# A survey of densities of states near the Fermi level in crystals that contain silicon

For 19 crystals that contain silicon, the densities of states near the Fermi level were calculated with SCAN, using GPAW. The results are collected in the table that follows. The geometries were not optimised in these calculations but taken from an earlier relaxation with r2SCAN. No calculation was needed for the mean atomic mass, which is fixed by the composition of each crystal.

```
crystal        structure  mean atomic mass (u)  DOS within 0.2 eV of the Fermi level (states/eV per atom)
Ru3SiGe4            P3m1                    78                                                       0.69
WMoSi3Ge            Amm2                    73                                                       0.07
Si3Sn               Pmma                    51                                                       0.10
ZnPtSi      half-Heusler                    96                                                       0.37
VSi2              P6_422                    36                                                       0.55
SiSn           CsCl type                    73                                                       0.50
Ni3IrSi3Ge            Pm                    66                                                       0.25
TiVSi4              F222                    35                                                       0.31
NbCoSi             P-62m                    60                                                       0.71
SiSn                  Cm                    73                                                       0.03
NiPd2PtSi4            Pm                    72                                                       0.26
TaMoSiC              R3m                    79                                                       0.78
Si4GeC3             Pmm2                    28                                                       0.09
BaSi2          CdI2 type                    64                                                       0.28
SiSn           rock salt                    73                                                       0.50
Si5Ge2Sn            P3m1                    51                                                       0.10
Ti3TaSi4            Pmmm                    55                                                       0.56
HfTi5Si4            P4/m                    53                                                       0.75
TaW2Si4Ge2            Cm                    90                                                       0.27
```

Knowing the mean atomic mass of one of these crystals says little about its density of states near the Fermi level. The density of states near the Fermi level ranges from 0.03 states/eV per atom for SiSn (Cm) to 0.78 states/eV per atom for TaMoSiC.